### Films with (100) faces that contain oxygen: electron affinity, ionisation energy and band gap

For 12 films with (100) faces that contain oxygen, the table gives the electron affinity, ionisation energy and band gap that VASP yields at the SCAN level. Before these calculations, we relax the crystal structures with PBEsol.

\begin{tabular}{lrrrrr}
\hline
crystal & crystal structure & film & electron affinity (eV) & ionisation energy (eV) & band gap (eV) \\
\hline
Mg4ZnO5(100) & C2/m & 17.2 Å & 3.918 & 4.4 & 0.505 \\
Zr3Se2O4(100) & – & 8 Å, Se at the surface & 4.547 & 6.7 & 2.197 \\
SiO2(100) & P4\_12\_12 & 10.0 Å & 5.112 & 7.8 & 2.697 \\
MgZnO2(100) & Pmn2\_1 & 9.8 Å & 3.417 & 6.0 & 2.559 \\
TiO2(100) & C2/m & 11.7 Å & 4.692 & 7.9 & 3.186 \\
BaBiBrO2(100) & I4mm & 6.1 Å & 3.103 & 4.9 & 1.822 \\
Bi2SO2(100) & I4/mmm & 7.6 Å & 3.339 & 5.2 & 1.821 \\
AlIn2Cu3O6(100) & C2/m & 7.0 Å & 5.515 & 5.7 & 0.221 \\
RbNaLi2O2(100) & Pmn2\_1 & 3.4 Å & 1.065 & 2.9 & 1.884 \\
LaGaO3(100) & – & 8 Å, O at the surface & 3.129 & 6.3 & 3.146 \\
GaInO3(100) & C2/m & 19.0 Å & 4.697 & 7.0 & 2.323 \\
Al2O3(100) & C2/m & 11.5 Å & 2.142 & 7.3 & 5.148 \\
\hline
\end{tabular}

A larger band gap tends to go with a higher ionisation energy in this set. An exception is RbNaLi2O2(100), whose band gap of 1.884 eV is larger than that of AlIn2Cu3O6(100) (0.221 eV), while its ionisation energy, 2.9 eV, is lower than that of AlIn2Cu3O6(100), 5.7 eV. Al2O3(100) shows the largest band gap in the table (5.148 eV), while AlIn2Cu3O6(100) shows the smallest (0.221 eV).